# Table of surface energy, mean nearest-neighbour distance, density of states near the Fermi level and work function for films with (10-10) faces that contain nitrogen

The surface energy, mean nearest-neighbour distance, density of states near the Fermi level and work function of 9 films with (10-10) faces that contain nitrogen are listed below. They were computed with the unnamed plane-wave code, using PBE.

```
crystal              crystal structure    film  surface energy (J/m²)  mean nearest-neighbour distance (Å)  DOS within 0.2 eV of the Fermi level (states/eV per atom)  work function (eV)
Ti3CN2(10-10)                    P-3m1   5.2 Å                   2.96                               1.9341                                                        0.5                3.80
ZrTa2N3(10-10)                   P-62m   4.6 Å                   2.94                               2.0023                                                        0.6                4.76
Zr3HfNb2C3N3(10-10)               P31m   4.8 Å                   2.74                               2.0805                                                        0.6                3.51
VMoN2(10-10)                  P6_3/mmc  12.1 Å                   2.48                               2.0663                                                        0.5                4.57
HfW5N6(10-10)                    P-31m   8.6 Å                   2.27                               2.1108                                                        0.5                4.10
NbN(10-10)                   NiAs type  10.3 Å                   2.23                               2.1706                                                        0.5                3.69
HfN(10-10)                   NiAs type  10.9 Å                   2.03                               2.2327                                                        0.4                3.79
MoN(10-10)                    P6_3/mmc  12.4 Å                   1.96                               2.1330                                                        0.5                4.76
TiTaN2(10-10)                    P-3m1   7.6 Å                   1.84                               2.1103                                                        0.5                4.06
```

The table shows an inverse link. A higher surface energy mostly comes with a smaller mean nearest-neighbour distance. NbN(10-10) and TiTaN2(10-10) go against this tendency. The surface energy of NbN(10-10) is higher, 2.23 J/m² against 1.84 J/m². Yet its mean nearest-neighbour distance is larger, 2.1706 Å against 2.1103 Å. At the top of the range in mean nearest-neighbour distance stands HfN(10-10), with 2.2327 Å. At the bottom stands Ti3CN2(10-10), with 1.9341 Å.